The table lists 7 point defects in crystals that contain oxygen with their distance to the site's neighbours and change in volume per atom. All values were calculated with PBEsol in Quantum ESPRESSO.

| crystal | crystal structure | defect | mean distance to neighbours (Å) | change in volume (%) |
|---|---|---|---|---|
| In2CdO4 | spinel | Ga-doped, cell of 28 atoms | 1.946 | -1.545 |
| Zn2In2CdO6 | R3m | 25% Ga | 1.959 | -0.273 |
| RhIrO4 | Pmn2_1 | 12.5% N | 1.904 | 0.312 |
| Ta2O5 | Cmmm | 10% F | 1.951 | 0.870 |
| TaNbO5 | Pm | 10% Cl | 2.417 | 1.725 |
| ZrO2 | P4_2/mnm | 12.5% F | 2.287 | 2.470 |
| Ba2LiOsO6 | Fm-3m | 16.7% S | 2.306 | 13.259 |

The change in volume per atom is largest for Ba2LiOsO6 with 16.7% S (13.259 %) and smallest for Ga-doped In2CdO4 (-1.545 %). As a tendency, the distance to the site's neighbours is larger in crystals whose change in volume per atom is larger. Compare RhIrO4 with 12.5% N with Ga-doped In2CdO4. The change in volume per atom is 0.312 % for RhIrO4 with 12.5% N and -1.545 % for Ga-doped In2CdO4. The distance to the site's neighbours is 1.904 Å for RhIrO4 with 12.5% N and 1.946 Å for Ga-doped In2CdO4, so it is smaller for the crystal with the larger change in volume per atom.